The table below lists the maximum zone-centre phonon frequency without LO shift, elastic constant C11 and Young's modulus of 7 crystals of space group P4/nmm that contain phosphorus, all calculated with MACE-MPA-0 in MACE.

| crystal | max. phonon at Γ, no LO shift (cm⁻¹) | C11 (GPa) | Young's modulus (GPa) |
|---|---|---|---|
| TaSiP | 308.20 | 253.7 | 233 |
| VMnP | 360.14 | 195.8 | 188 |
| LaFePS | 353.28 | 172.7 | 108 |
| LaNiBP | 542.02 | 171.1 | 101 |
| Li2CeP2 | 530.16 | 105.5 | 74 |
| MgSnP | 294.46 | 98.5 | 62 |
| CaGeBP | 609.85 | 85.9 | 56 |

If you rank the crystals by Young's modulus and then by elastic constant C11, you obtain the same list both times. Looking down the Young's modulus column, the largest value belongs to TaSiP (233 GPa) and the smallest to CaGeBP (56 GPa).